Computed distance to the site's neighbours and gap between filled and empty levels, point defects in crystals that contain oxygen

For each of 17 point defects in crystals that contain oxygen, the distance to the site's neighbours and gap between filled and empty levels were calculated with PBEsol using the unnamed code and are given in the table below.

```
crystal       crystal structure                      defect  mean distance to neighbours (Å)  gap between filled and empty levels (eV)
NbAlO4                     Pnc2  Si-doped, cell of 24 atoms                           1.8176                                       0.0
Ba3SiO5                  I4/mcm   S-doped, cell of 36 atoms                           2.1016                                       3.4
La2Zn2SbAsO2               P4mm                      25% Ga                           2.8086                                       0.0
NiS2O8                       R3  Cl-doped, cell of 33 atoms                           2.0158                                       0.2
BaTiO3                      R3m  Ge-doped, cell of 35 atoms                           2.4114                                       0.5
LaGaS2O                    Pbcm  Cl-doped, cell of 40 atoms                           2.5194                                       0.0
LiH3C3N3ClO3                R3m   S-doped, cell of 56 atoms                           2.0537                                       0.3
KLiTaNbO6                    R3  Ba-doped, cell of 40 atoms                           2.7990                                       0.0
Ca2VO3                     C2/m  Cr-doped, cell of 48 atoms                           2.1955                                       0.2
MgZnO2                    P-4m2  Ag-doped, cell of 32 atoms                           2.1852                                       0.1
AlBiO3                      R3c  Sb-doped, cell of 40 atoms                           2.3427                                       2.7
SrZrO3                     Pnma                     4.17% P                           2.4531                                       0.4
Os3Sn15O14                   Cm   F-doped, cell of 32 atoms                           2.2730                                       0.0
GeO2                       Pbcn  Bi-doped, cell of 24 atoms                           2.1561                                       0.0
MgO                   rock salt                     3.7% Au                           2.2643                                       0.5
TiSi2O6                    C222  Yb-doped, cell of 36 atoms                           2.0418                                       0.0
ZrO2                     P2_1/c  Ge-doped, cell of 24 atoms                           2.3474                                       0.8
```

For these crystals, the distance to the site's neighbours is not a useful indicator of the gap between filled and empty levels.